For each of 8 crystals that contain molybdenum, the basal-plane Drude plasma energy, density of states near the Fermi level and basal-plane product of resistivity and mean free path were calculated using r2SCAN as implemented in VASP, and the results are collected in the following table.

```
crystal,basal-plane Drude plasma energy (eV),DOS within 0.2 eV of the Fermi level (states/eV per atom),basal-plane product of resistivity and mean free path (×10⁻¹⁶ Ω m²)
MoGeC2 (R3m),3.49,0.35,15.960
TiMoC (P3m1),1.57,0.45,38.559
ZrMo2CN2 (P3m1),5.64,0.48,7.698
NbMo2CN2 (I4mm),5.99,0.53,6.478
TiWMoC2 (R3m),3.73,0.66,11.892
VMoC2 (R3m),4.65,0.66,8.756
CuMo (P4/mmm),8.73,0.67,4.913
TiCu2Mo (P-6m2),5.53,0.91,7.200
```

Crystals with a larger basal-plane product of resistivity and mean free path generally have a lower basal-plane Drude plasma energy, although the trend is not without exceptions. ZrMo2CN2 and TiCu2Mo depart from this trend: ZrMo2CN2 has the larger basal-plane product of resistivity and mean free path (7.698 ×10⁻¹⁶ Ω m² against 7.200 ×10⁻¹⁶ Ω m²), yet its basal-plane Drude plasma energy is higher (5.64 eV against 5.53 eV). The basal-plane product of resistivity and mean free path ranges from 4.913 ×10⁻¹⁶ Ω m² for CuMo to 38.559 ×10⁻¹⁶ Ω m² for TiMoC.